**Volume per atom, net spin moment per atom and formation energy for a set of crystals of space group C2/m that contain oxygen**

The table below lists volume per atom, net spin moment per atom and formation energy for 10 crystals of space group C2/m that contain oxygen. All values were calculated at the PBE+U level with VASP.

\begin{tabular}{lrrr}
\hline
crystal & volume per atom (Å³) & net moment per atom (μB) & formation energy (eV/atom) \\
\hline
Sr2Cd3Ni7O14 & 12.25 & 0.000 & -1.259 \\
Sr2V4O9F2 & 12.44 & 0.000 & -2.908 \\
Ba3Ti4Mn2O15 & 12.93 & 0.000 & -3.071 \\
BaMn2Co2O8 & 10.56 & 0.000 & -1.841 \\
Na3V3RhO8 & 11.57 & 0.067 & -2.148 \\
V3Zn2FeO8 & 11.19 & 0.214 & -2.213 \\
K2Ta4Cr2O13 & 14.83 & 0.381 & -2.934 \\
Sr2Cr4O9F2 & 11.90 & 0.471 & -2.525 \\
Li4Fe3CoO8 & 9.10 & 0.938 & -1.903 \\
GdWClO4 & 18.73 & 1.000 & -2.742 \\
\hline
\end{tabular}

There is a tendency for the formation energy to be lower in crystals whose volume per atom is larger, with some exceptions. Sr2Cd3Ni7O14 and V3Zn2FeO8 do not follow this tendency. Sr2Cd3Ni7O14 has the larger volume per atom (12.25 Å³ against 11.19 Å³), but its formation energy (−1.259 eV/atom) is higher than that of V3Zn2FeO8 (−2.213 eV/atom). Another case: with volume per atom values of 18.73 Å³ for GdWClO4 and 12.93 Å³ for Ba3Ti4Mn2O15, GdWClO4 has the larger volume per atom, while its formation energy of −2.742 eV/atom is higher than the value of −3.071 eV/atom found for Ba3Ti4Mn2O15. A similar volume per atom does not imply a similar formation energy: Sr2Cd3Ni7O14 and Sr2V4O9F2 have volumes per atom of 12.25 Å³ and 12.44 Å³, but formation energies of −1.259 eV/atom and −2.908 eV/atom.